For 8 crystals that contain molybdenum, the densities of states near the Fermi level were obtained from vdW-DF-cx calculations in Quantum ESPRESSO 7.5 and are collected in the following table. The structures used here were obtained from a preceding relaxation with r2SCAN. The mean atomic mass in the table is not a result of the calculations but follows directly from the chemical formula.

```
crystal	DOS within 0.2 eV of the Fermi level (states/eV per atom)	mean atomic mass (u)
W3Mo2 (C2/m)	0.54	148.68
NbMoN2 (P-3m1)	0.40	54.22
TaWMoN3 (R3)	0.49	83.79
RuMo3 (P2_1/m)	0.95	97.23
TaWMoAs3 (R3)	0.59	114.25
VMoN2 (P-3m1)	0.49	43.73
Ta2Mo2CN3 (P3m1)	0.32	75.98
TaWMoP3 (R3)	0.49	92.28
```

Among the crystals considered, RuMo3 has the highest density of states near the Fermi level, at 0.95 states/eV per atom, while the lowest density of states near the Fermi level, 0.32 states/eV per atom, is obtained for Ta2Mo2CN3. In most cases, the density of states near the Fermi level is higher where the mean atomic mass is higher. This tendency does not hold for W3Mo2 and RuMo3. Although W3Mo2 has the higher mean atomic mass of the two (148.68 u against 97.23 u), its density of states near the Fermi level, 0.54 states/eV per atom, is lower than that of RuMo3, 0.95 states/eV per atom. Averaged over the 4 crystals that contain nitrogen, the density of states near the Fermi level is 0.42 states/eV per atom. For the rest of the table, the average is 0.64 states/eV per atom.